### Band gaps calculated for crystals of space group R3 that contain sulfur

The band gaps of 7 crystals of space group R3 that contain sulfur, calculated at the G0W0@PBE level with VASP, are listed in the table. The crystal structures had been relaxed beforehand with PBEsol. The mean atomic mass column is determined by the formula of each crystal, not by the calculations.

| crystal | mean atomic mass (u) | band gap (eV) |
|---|---|---|
| Al2S3 | 30 | 3.36 |
| AlGa3S6 | 43 | 2.03 |
| Al2GaInS6 | 43 | 2.62 |
| MgTiBi2S6 | 68 | 1.74 |
| Sc2AlGaS6 | 38 | 2.67 |
| AlGa2InS6 | 47 | 1.74 |
| AlGaIn2S6 | 52 | 1.76 |

Similar band gaps are obtained for MgTiBi2S6 and AlGaIn2S6 (1.74 eV against 1.76 eV), whereas their mean atomic masses are clearly distinct (68 u against 52 u). In most cases, the mean atomic mass is lower where the band gap is larger. One counterexample is found in AlGaIn2S6, whose band gap is larger than that of AlGa2InS6 (1.76 eV against 1.74 eV) while its mean atomic mass is higher (52 u against 47 u).